# Minimum direct gaps in a set of crystals that contain selenium

Here are 9 crystals that contain selenium. The columns show minimum direct gaps. These are calculated values. The method is r2SCAN, and the program is GPAW 26.7.0. A separate method was used for the structures. They were relaxed with r2SCAN+D3(BJ) first. One column is not computed: the mean atomic mass. It is taken from the formula.

```
crystal	structure	minimum direct gap (eV)	mean atomic mass (u)
GaTlTeSe	R3m	0.302	120.2
Hf2TeSeS2	Pm	0.403	104.6
GaIn3Te2Se2	P3m1	0.425	103.4
HfPtSe2S2	Pm	0.966	99.3
WSeS	Pm	1.355	98.3
GaInTeSe	R3m	0.900	97.8
InSe	R3m	0.817	96.9
Al2SeS	P3m1	2.716	41.2
LiNbSe2O7	Cmcm	2.753	33.6
```

Among these crystals, LiNbSe2O7 has the largest minimum direct gap. GaTlTeSe has the smallest one. A higher mean atomic mass mostly goes with a smaller minimum direct gap. The link is not strict. HfPtSe2S2 and InSe break this trend. HfPtSe2S2 has the higher mean atomic mass of the two, 99.3 u against 96.9 u. Yet its minimum direct gap is larger: 0.966 eV against 0.817 eV.